### Formation energy and lattice parameter a of crystals of space group P2_1 that contain selenium

Calculations with PBE in VASP 6.6.1 give the formation energy and lattice parameter a for the 7 crystals of space group P2_1 that contain selenium in the table below. We include the mean atomic mass for reference. It comes from the chemical formula, not from the calculations.

| crystal | mean atomic mass (u) | formation energy (eV/atom) | a (Å) |
|---|---|---|---|
| NaBiP2Se6 | 76.77 | -0.36 | 7.048 |
| KBiP2Se6 | 78.39 | -0.41 | 7.074 |
| RbBiP2Se6 | 83.02 | -0.41 | 7.138 |
| CsBiP2Se6 | 87.77 | -0.43 | 7.234 |
| Cs2GaBSe6 | 82.02 | -0.69 | 6.703 |
| ZrTiSe4 | 75.83 | -1.08 | 6.355 |
| K3HoV2Se8 | 72.56 | -1.36 | 9.405 |

Of all the crystals in the table, K3HoV2Se8 has the largest lattice parameter a, 9.405 Å, and ZrTiSe4 the smallest, 6.355 Å. Knowing the lattice parameter a of a crystal in this table tells us little about its mean atomic mass. Along NaBiP2Se6 7.048 Å, KBiP2Se6 7.074 Å, RbBiP2Se6 7.138 Å, CsBiP2Se6 7.234 Å, where a single element moves down its group, the lattice parameter a increases steadily.